Crystals that contain bromine: calculated mean nearest-neighbour distance, formation energy, band gap and density

For 12 crystals that contain bromine, the mean nearest-neighbour distance, formation energy, band gap and density were calculated in Quantum ESPRESSO 7.5 at the PBEsol level and are listed below.

| crystal | mean nearest-neighbour distance (Å) | formation energy (eV/atom) | band gap (eV) | density (g/cm³) |
|---|---|---|---|---|
| Hg2AsBr (R3m) | 2.6413 | -0.15 | 0.000 | 7.4 |
| SrCdAsBr (Pmm2) | 2.8292 | -0.92 | 0.000 | 5.0 |
| Zn2SbBr (P3m1) | 2.5832 | -0.21 | 0.000 | 4.9 |
| CsRbGeI5Br (Imm2) | 2.9607 | -1.03 | 0.000 | 4.8 |
| AlCuBrN (I2_12_12_1) | 2.0162 | -0.58 | 0.189 | 4.7 |
| Rb2IBrO6 (R3m) | 2.0142 | -0.89 | 3.043 | 4.4 |
| Y2PBr3 (P4/mmm) | 2.7724 | -1.58 | 0.000 | 4.3 |
| RbGeI2Br (Cm) | 2.8729 | -1.04 | 0.704 | 4.2 |
| RbCuAgBr4 (P4_2/mmc) | 2.5953 | -0.74 | 0.000 | 4.0 |
| Na2YAgBr6 (Fm-3m) | 2.9662 | -1.43 | 2.374 | 3.6 |
| Na5Br4F (I4/mmm) | 2.6463 | -1.76 | 3.386 | 3.0 |
| K3NaBr2O (I4mm) | 2.5965 | -1.49 | 1.064 | 2.6 |

By and large, formation energy increases along with density across these crystals. One exception: SrCdAsBr has the higher density (5.0 g/cm³ against 4.7 g/cm³ for AlCuBrN), yet its formation energy (-0.92 eV/atom) is lower than that of AlCuBrN (-0.58 eV/atom). Mean formation energy: -1.56 eV/atom for the 3 crystals that contain sodium, -0.79 eV/atom for all others.